Density and volume per atom of crystals of two elements

This table collects calculated density and volume per atom for 9 crystals of two elements, obtained with RPBE in VASP 6.6.1. The mean atomic mass is not a result of the calculations but follows from the formula.

| crystal | mean atomic mass (u) | density (g/cm³) | volume per atom (Å³) |
|---|---|---|---|
| AlCl (rock salt) | 31.22 | 1.7 | 30.3 |
| AuSn (NiAs type) | 157.84 | 10.6 | 24.6 |
| BeS (zinc blende) | 20.54 | 2.3 | 14.8 |
| TiO2 (Pbcn) | 26.62 | 4.1 | 10.8 |
| TaAs (I4_1md) | 127.94 | 11.9 | 17.9 |
| EuS (rock salt) | 92.01 | 5.8 | 26.1 |
| TiTe (rock salt) | 87.73 | 6.3 | 23.2 |
| PtSb (rock salt) | 158.42 | 12.1 | 21.7 |
| CaSe (rock salt) | 59.52 | 3.6 | 27.6 |

PtSb has the highest density in the set, 12.1 g/cm³, while AlCl has the lowest density, 1.7 g/cm³. A higher density mostly goes with a higher mean atomic mass in this table. Compared with AlCl, BeS goes against the tendency. Its density is higher (2.3 g/cm³ against 1.7 g/cm³), but its mean atomic mass is lower (20.54 u against 31.22 u). One might expect AlCl to be denser, because its atoms are heavier. They also take up more room, however. The volume per atom is 30.3 Å³ for AlCl and 14.8 Å³ for BeS. With density given by mass over volume per atom, this makes AlCl the less dense of the two.